# Substitution energy, change in volume per atom and gap between filled and empty levels: results for point defects in crystals that contain bromine

The table below lists substitution energy, change in volume per atom and gap between filled and empty levels for 11 point defects in crystals that contain bromine, calculated with r2SCAN in VASP.

| crystal | crystal structure | defect | substitution energy (eV) | change in volume (%) | gap between filled and empty levels (eV) |
|---|---|---|---|---|---|
| RbBr | rock salt | I-doped, cell of 32 atoms | 0.6 | 1.42 | 4.700 |
| Rb2SnBr6 | Fm-3m | Pb-doped, cell of 36 atoms | 1.3 | 0.83 | 1.061 |
| LiBr | wurtzite | Cu-doped, cell of 36 atoms | 2.9 | -0.52 | 3.417 |
| Ag3SBr | R3 | As-doped, cell of 35 atoms | 1.6 | 0.31 | 0.000 |
| Na5BrCl4 | R-3m | K-doped, cell of 30 atoms | 0.0 | 2.79 | 5.026 |
| RbKIBr | P4/mmm | Te-doped, cell of 32 atoms | 2.6 | 0.28 | 0.646 |
| Ca2Br3Cl | Pm | Ag-doped, cell of 24 atoms | 6.5 | -1.88 | 0.226 |
| CsCdBr3 | P6_3/mmc | In-doped, cell of 30 atoms | 1.0 | 1.20 | 0.477 |
| Cu2HgBr4 | I-42m | Ag-doped, cell of 35 atoms | -0.1 | -0.76 | 0.000 |
| Zn2PBr | P3m1 | As-doped, cell of 36 atoms | 0.2 | 0.77 | 0.216 |
| KBrO3 | R3m | Rb-doped, cell of 35 atoms | 0.0 | 0.88 | 4.093 |

Crystals with a larger gap between filled and empty levels mostly have a larger change in volume per atom as well. Cu-doped LiBr and In-doped CsCdBr3 run against this tendency. Cu-doped LiBr has the larger gap between filled and empty levels, 3.417 eV against 0.477 eV, yet its change in volume per atom is smaller: -0.52 % against 1.20 %. All defects are neutral, and the energies refer to exchange of atoms with the pure elements.